# Defect formation energy and outward shift of the neighbours calculated for point defects in crystals that contain zirconium

The table below lists the defect formation energy and outward shift of the neighbours of 9 point defects in crystals that contain zirconium. All values were calculated with MACE-MPA-0 in MACE.

```
crystal,crystal structure,defect,defect formation energy (eV),mean outward shift of neighbours (Å)
ZrTiO4,P2/c,"Zr vacancy, cell of 35 atoms",12.8,0.28
ZrHf3O8,P1,"Hf vacancy (site 1 of 3), cell of 23 atoms",15.9,0.24
Li2ZrTeO6,R3,"Li vacancy (site 1 of 2), cell of 39 atoms",3.8,0.12
ZrHfO4,P-4m2,"O vacancy (next to 2 Zr), cell of 23 atoms",5.7,0.04
ZrHf3Nb4N8,P-6m2,"N vacancy (next to 3 Hf and 3 Nb), cell of 31 atoms",2.3,0.00
ZrHf,WC type,"Hf-on-Zr antisite, cell of 36 atoms",0.0,-0.01
ZrCuSiP,P4/nmm,"P vacancy, cell of 31 atoms",2.5,-0.04
Zr3Ag,Cu3Au type,"Zr vacancy (site 2 of 2), cell of 31 atoms",1.5,-0.06
ZrMoN2,P-6m2,"N vacancy (next to 3 Mo and 2 Zr), cell of 31 atoms",0.6,-0.10
```

I found that a higher defect formation energy usually went together with a larger outward shift of the neighbours. An exception to this was the Zr vacancy in Zr3Ag: its defect formation energy (1.5 eV) was higher than that of the Hf-on-Zr antisite in ZrHf (0.0 eV), but its outward shift of the neighbours (-0.06 Å) was smaller than that of the Hf-on-Zr antisite in ZrHf (-0.01 Å). The mean defect formation energy was 9.6 eV for the 4 crystals that contain oxygen and 1.4 eV for the remaining ones.

The defects had no charge, and the energies assumed that atoms were exchanged with the pure elements.